### Summary of minimum optical phonon frequency and maximum zone-centre phonon frequency without LO shift in crystals of space group Imma

The table lists minimum optical phonon frequency and maximum zone-centre phonon frequency without LO shift for 11 crystals of space group Imma, calculated with PET-OMAD-S in UPET 0.3.1. Unlike the other columns, the mean atomic mass follows from the formula alone.

| crystal | min. optical phonon at Γ (cm⁻¹) | max. phonon at Γ, no LO shift (cm⁻¹) | mean atomic mass (u) |
|---|---|---|---|
| HfSnSe4 | 31 | 222.96 | 102.18 |
| ZrTaW | 96 | 239.09 | 152.00 |
| MgCuAg | 18 | 284.75 | 65.24 |
| ZrNbW | 113 | 284.95 | 122.66 |
| LuAlSn | -66 | 379.18 | 106.89 |
| AlCuIr | -63 | 542.20 | 94.25 |
| AlCuW | 87 | 543.70 | 91.46 |
| TiCoCuO4 | -57 | 618.17 | 33.48 |
| TiTaC | 131 | 739.52 | 80.28 |
| Ge2SnN4 | 106 | 769.74 | 45.71 |
| WMoO6 | -234 | 1023.54 | 46.97 |

A higher maximum zone-centre phonon frequency without LO shift mostly goes with a lower mean atomic mass. An exception: AlCuIr has the higher maximum zone-centre phonon frequency without LO shift (542.20 cm⁻¹ against 284.75 cm⁻¹ for MgCuAg) but a higher mean atomic mass (94.25 u against 65.24 u). The maximum zone-centre phonon frequency without LO shift spans from 222.96 cm⁻¹ for HfSnSe4 to 1023.54 cm⁻¹ for WMoO6.

Negative frequencies in the table denote imaginary modes, so the structure is not stable in this form.